### Results for crystals of space group Cmmm that contain oxygen: bulk modulus and band gap

Listed here are the bulk modulus and band gap of 9 crystals of space group Cmmm that contain oxygen, as obtained from PBE calculations run in the unnamed plane-wave code.

| crystal | bulk modulus (GPa) | band gap (eV) |
|---|---|---|
| HfSiO4 | 237.2 | 1.813 |
| NbWO4 | 257.4 | 0.000 |
| NbGeO4 | 208.0 | 0.000 |
| TiNb3O8 | 228.6 | 0.000 |
| NbOsO4 | 250.1 | 0.000 |
| NbSiO4 | 260.0 | 0.000 |
| TaSO | 169.7 | 0.000 |
| TaSeO | 152.2 | 0.000 |
| TaTeO | 131.5 | 0.000 |

- We see no clear connection between the band gap and the bulk modulus of these crystals.
- Of the crystals in the table, NbSiO4 has the highest bulk modulus (260.0 GPa) and TaTeO the lowest (131.5 GPa).
- The mean bulk modulus is 151.1 GPa for the 3 crystals that contain tantalum and 240.2 GPa for all others.